## Table of defect formation energy and maximum shift of a host atom for point defects in crystals that contain platinum

The following 14 point defects in crystals that contain platinum are shown with defect formation energy and maximum shift of a host atom. The calculations used PET-MAD-S 1.6 and were run in UPET.

\begin{tabular}{lrrrr}
\hline
crystal & crystal structure & defect & defect formation energy (eV) & max. shift of a host atom (Å) \\
\hline
ZnAgPt2 & Pmmm & Zn-on-Pt antisite, +1\% biaxial strain in the (100) plane, cell of 32 atoms & -0.420 & 0.326 \\
PtS & P4\_2/mmc & S-on-Pt antisite, −0.75\% biaxial strain in the (001) plane, cell of 32 atoms & 0.549 & 0.046 \\
PdPtGe2 & Pmn2\_1 & Pd vacancy, cell of 31 atoms & 1.366 & 0.271 \\
PdPt3Si4 & Pm & H interstitial, cell of 33 atoms & 1.485 & 0.208 \\
Pt5Ru3 & C2/m & Ru vacancy (next to 5 Pt and 7 Ru), cell of 23 atoms & 1.538 & 0.077 \\
ZrPt3Si4 & Pm & Pt vacancy (site 1 of 3), cell of 31 atoms & 1.629 & 1.407 \\
Zn3Al2Pt3 & Pm & Pt vacancy (site 2 of 3), cell of 31 atoms & 1.718 & 0.215 \\
LiPt & CsCl type & N interstitial, cell of 33 atoms & 2.158 & 0.351 \\
MgPtSb & half-Heusler & Mg vacancy, cell of 23 atoms & 2.585 & 0.056 \\
ZrPtSi2 & Pmc2\_1 & Pt vacancy, cell of 31 atoms & 2.603 & 0.149 \\
CaScPt4 & F-43m & Pt-on-Sc antisite, cell of 24 atoms & 2.642 & 0.194 \\
Al3NiPt & Cm & Pt vacancy, −0.5\% biaxial strain in the (11-20) plane, cell of 29 atoms & 3.150 & 0.141 \\
Al10CuPt4 & I4/mmm & Pt vacancy (site 1 of 2), cell of 29 atoms & 3.912 & 0.080 \\
PtSi & Pnma & Si interstitial, cell of 33 atoms & 5.295 & 0.334 \\
\hline
\end{tabular}

The defect formation energy and the maximum shift of a host atom show no clear relation here. At 5.295 eV, the defect formation energy of the Si interstitial in PtSi is the highest here. The defect formation energy of the Zn-on-Pt antisite in ZnAgPt2, −0.420 eV, is the lowest. Defect energies are for neutral defects. Atoms are taken from or given to the pure elements.